The following table gives the defect formation energy, maximum shift of a host atom, gap between filled and empty levels and outward shift of the neighbours of 14 oxygen vacancies. The values are results of r2SCAN calculations carried out in VASP 6.6.1.

| crystal | crystal structure | defect | defect formation energy (eV) | max. shift of a host atom (Å) | gap between filled and empty levels (eV) | mean outward shift of neighbours (Å) |
|---|---|---|---|---|---|---|
| SiO2 | I-42d | O vacancy, cell of 23 atoms | 5.52 | 0.69 | 6.0 | −0.32 |
| NaHO | Pbcm | O vacancy, cell of 23 atoms | 3.97 | 1.04 | 4.7 | −1.04 |
| WMoO6 | P4mm | O vacancy (next to 1 Mo), cell of 31 atoms | 3.23 | 0.48 | 0.0 | 0.48 |
| Na2Sb4O11 | R-3c | O vacancy (site 3 of 3), cell of 33 atoms | 3.68 | 0.54 | 1.3 | −0.12 |
| CaWO4 | I4_1/a | O vacancy, cell of 23 atoms | 5.73 | 0.16 | 1.6 | 0.03 |
| KNbO3 | R3m | O vacancy, cell of 34 atoms | 5.29 | 0.35 | 0.0 | 0.24 |
| GeO2 | P4_12_12 | O vacancy, cell of 23 atoms | 0.63 | 0.38 | 4.2 | −0.28 |
| SiGe3O8 | Immm | O vacancy (site 2 of 3), cell of 35 atoms | 5.07 | 0.65 | 3.0 | −0.17 |
| Mg2ZnO3 | P2_1/m | O vacancy (next to 5 Mg and 1 Zn), cell of 23 atoms | 6.58 | 0.51 | 2.6 | −0.02 |
| Ba3Mn2O8 | R-3m | O vacancy (5-fold site), cell of 25 atoms | 3.70 | 0.85 | 0.6 | 0.85 |
| YTaSi2O8 | I-4m2 | O vacancy (site 1 of 2), cell of 35 atoms | 5.69 | 0.23 | 1.8 | −0.21 |
| Li3AsO4 | Pmn2_1 | O vacancy (site 3 of 3), cell of 31 atoms | 3.47 | 0.32 | 4.1 | −0.23 |
| Cr2CoO4 | spinel | O vacancy, cell of 27 atoms | 5.62 | 0.17 | 1.1 | −0.06 |
| AlGaIn2O6 | Cm | O vacancy (next to 1 Al and 2 Ga), cell of 29 atoms | 4.73 | 0.26 | 2.3 | −0.05 |

On the whole, the outward shift of the neighbours is smaller where the gap between filled and empty levels is larger. The O vacancy in Mg2ZnO3 and the O vacancy in Na2Sb4O11 do not fit the pattern. With 2.6 eV, the O vacancy in Mg2ZnO3 has a larger gap between filled and empty levels than the O vacancy in Na2Sb4O11 with 1.3 eV, yet the outward shift of the neighbours of the O vacancy in Mg2ZnO3 (−0.02 Å) is larger than that of the O vacancy in Na2Sb4O11 (−0.12 Å). The same holds for the O vacancy in CaWO4 relative to the O vacancy in Cr2CoO4. Its gap between filled and empty levels is larger (1.6 eV against 1.1 eV), while its outward shift of the neighbours is larger (0.03 Å against −0.06 Å).